Calculations with PBE+U in VASP give the maximum atomic spin moment and formation energy of 10 crystals that contain manganese. The table collects the results. The mean atomic mass in the table was not computed. It is fixed by the chemical formula.

\begin{tabular}{lrrrr}
\hline
crystal & structure & max. spin moment of an atom (μB) & mean atomic mass (u) & formation energy (eV/atom) \\
\hline
Li2MnAlF7 & Imma & 4.7 & 20.8 & -3.31 \\
MnCoP2O7 & C2 & 4.7 & 26.2 & -2.42 \\
HfNb2MnO8 & P2 & 4.6 & 45.6 & -3.15 \\
MnAlFeO4 & Pnma & 4.6 & 28.8 & -2.37 \\
Mn5Cr5Ni2O16 & Cm & 4.5 & 32.4 & -2.07 \\
Mn2InBiO6 & R3 & 4.4 & 53.0 & -1.86 \\
Mn2CrTlO6 & P2\_1/c & 3.9 & 46.2 & -1.72 \\
Ba3Mn2IrO9 & R-3m & 3.7 & 57.2 & -2.33 \\
Li2MnSeO6 & Pnn2 & 3.1 & 24.4 & -1.73 \\
MnSnBiO5 & C2/m & 2.0 & 57.8 & -1.50 \\
\hline
\end{tabular}

On the whole, the maximum atomic spin moment is smaller where the formation energy is higher. This is a tendency, not a law. Compare Mn2InBiO6 and Ba3Mn2IrO9. The formation energy of Mn2InBiO6 is higher, at −1.86 eV/atom against −2.33 eV/atom. Yet its maximum atomic spin moment is larger: 4.4 μB against 3.7 μB.